Values of distance to the site's neighbours, maximum gap near the Fermi level and change in volume per atom in point defects in crystals that contain oxygen

Here are 13 point defects in crystals that contain oxygen with their distance to the site's neighbours, maximum gap near the Fermi level and change in volume per atom. The values were calculated with r2SCAN, using GPAW 26.7.0.

```
crystal   crystal structure                      defect  mean distance to neighbours (Å)  max. gap near the Fermi level (eV)  change in volume (%)
KBrO3                   R3m                      25% Ba                             2.95                               3.313                  -3.9
ZnO                wurtzite  Ta-doped, cell of 36 atoms                             1.88                               1.156                   4.8
CaSb2O6               P-31m                     16.7% N                             2.07                               1.803                   2.1
Rh2O3                  R-3c                     16.7% N                             2.00                               0.605                  -0.8
Mg3ZnO4               Pm-3m  Al-doped, cell of 32 atoms                             1.95                               2.668                   1.0
YBi2ClO4             P4/mmm   I-doped, cell of 32 atoms                             3.66                               1.785                   3.1
HfO2                 rutile                       25% F                             2.29                               3.615                   4.7
SiO2                 rutile                     12.5% H                             1.93                               3.175                   3.6
AlIn3O6                  R3                    16.7% Ge                             2.08                               1.994                  -1.7
SrWO4                I4_1/a  Ta-doped, cell of 24 atoms                             1.86                               4.694                   0.1
TiSiN2O                P2_1                      25% Sc                             2.04                               2.897                   2.6
Zn2Sn3O8             P6_3mc  Sb-doped, cell of 26 atoms                             2.18                               0.834                   5.2
SrSiO3     cubic perovskite  Na-doped, cell of 40 atoms                             2.58                               3.869                  -1.1
```

Of the crystals in the table, I-doped YBi2ClO4 has the largest distance to the site's neighbours (3.66 Å) and Ta-doped SrWO4 the smallest distance to the site's neighbours (1.86 Å). There is no clear pattern linking the distance to the site's neighbours to the change in volume per atom in these data. The distance to the site's neighbours is almost identical for Ta-doped ZnO and Ta-doped SrWO4, at 1.88 Å and 1.86 Å. Their change in volume per atom is not: 4.8 % for Ta-doped ZnO and 0.1 % for Ta-doped SrWO4.